Formation energy and net spin moment per atom of crystals that contain cobalt

For each of 12 crystals that contain cobalt, we calculated the formation energy and net spin moment per atom with PBEsol, using GPAW 26.7.0.

```
crystal      structure  formation energy (eV/atom)  net moment per atom (μB)
Co3Ni2Ru3         Pmm2                      0.1150                       0.1
Co3CuAg2Sn2       Pmm2                      0.1825                       0.4
InCo4Bi          P-6m2                      0.3767                       0.6
CdCo            P6/mmm                      0.2959                       0.7
LuCo3Ag2        P6/mmm                      0.1213                       0.7
CoNi2Pd           Pmm2                      0.0809                       0.9
Co4Ag3Pd          R-3m                      0.3691                       0.9
Co5Ni4          I4/mmm                     -0.0057                       1.2
Fe2Co3Ni2Pt       Fmm2                     -0.0221                       1.4
Mn3Fe2Co3         R-3m                      0.1138                       1.8
MnFe3Co2        P4/mmm                      0.0315                       2.0
Mn2CoRh        Heusler                      0.0253                       2.0
```

If we split the table into crystals that contain manganese and those that do not, the 3 in the first group have a mean net spin moment per atom of 1.9 μB and the rest a mean of 0.8 μB. There is a general trend for the formation energy to fall as the net spin moment per atom rises, although it does not hold for every crystal. The rule does not hold for every pair. Although Co4Ag3Pd has the larger net spin moment per atom (0.9 μB, compared with 0.1 μB for Co3Ni2Ru3), its formation energy of 0.3691 eV/atom is higher than the 0.1150 eV/atom of Co3Ni2Ru3.